Below are 14 point defects in crystals that contain nitrogen, each with its change in volume per atom and distance to the site's neighbours as calculated with SevenNet-l3i5 in SevenNet 0.13.0.

```
crystal    crystal structure                                               defect  change in volume (%)  mean distance to neighbours (Å)
TiTaN2                   P-6                                             16.7% Bi                  3.13                             2.61
Zr2NbCN2                Imm2                           Cl-doped, cell of 30 atoms                  2.69                             2.52
Hf4Nb2CN5               P3m1                                             16.7% Sn                  1.54                             2.36
Sc2InN3                P-3m1                           Zn-doped, cell of 36 atoms                 -1.48                             2.30
TaNb4CN4               P-6m2                            O-doped, cell of 40 atoms                 -0.16                             2.28
ZrN                     Immm      12.5% Hf, +3% biaxial strain in the (110) plane                 -0.37                             2.26
Mg2SiGeN4                 Pc                                              12.5% S                 10.47                             2.23
ScTiN2                  Pmmn                           Mg-doped, cell of 32 atoms                  0.20                             2.21
ZrNbCN                P4/mmm                                              12.5% V                 -2.16                             2.17
GaAlN2                  R-3m                                                25% C                  3.10                             2.16
Ta2VN3                   P-6  16.7% Nb, −2.25% biaxial strain in the (0001) plane                  0.14                             2.16
YScGa4N6                  Cm                                              5.56% C                  0.52                             2.15
InN                 wurtzite                           Zn-doped, cell of 36 atoms                 -1.38                             2.09
Al5GaN6                 P3m1                            C-doped, cell of 48 atoms                  0.67                             1.94
```

The largest distance to the site's neighbours belongs to TiTaN2 with 16.7% Bi (2.61 Å), the smallest to C-doped Al5GaN6 (1.94 Å). The distance to the site's neighbours does not follow the change in volume per atom in any clear way here. For the 3 crystals that contain gallium, the mean distance to the site's neighbours comes to 2.08 Å. The remaining crystals average 2.29 Å.